**Worked example with crystals of three elements: Fermi velocity and density of states near the Fermi level**

Below you will find 11 crystals of three elements. Their Fermi velocity and density of states near the Fermi level were calculated with PBEsol+D3(BJ), and GPAW 26.7.0 was the program used. Before these calculations, the crystal structures had been relaxed with r2SCAN. The mean atomic mass in the table is not a calculated result. It follows directly from the chemical formula.

| crystal | mean atomic mass (u) | mean Fermi velocity (×10⁵ m/s) | DOS within 0.2 eV of the Fermi level (states/eV per atom) |
|---|---|---|---|
| InAuSb2 (P3m1) | 139 | 6.2 | 0.56 |
| In2BiAs (P-4m2) | 128 | 9.5 | 0.44 |
| GePb2C (R3m) | 125 | 5.6 | 0.25 |
| Ag2AuGe (F-43m) | 121 | 10.6 | 0.19 |
| In2BiP (R3m) | 117 | 3.8 | 0.15 |
| Zn2AuGe (F-43m) | 100 | 9.7 | 0.46 |
| LiGaTe2 (P3m1) | 83 | 3.5 | 0.22 |
| Li2AuSn (F-43m) | 82 | 10.5 | 0.25 |
| AlInAs2 (P-3m1) | 73 | 6.5 | 0.38 |
| Li2AuGe (F-43m) | 71 | 9.8 | 0.26 |
| ZnCuO2 (P3m1) | 40 | 2.2 | 0.68 |

A first guess might be that Fermi velocity and density of states near the Fermi level go together, but in this table they show no clear relation.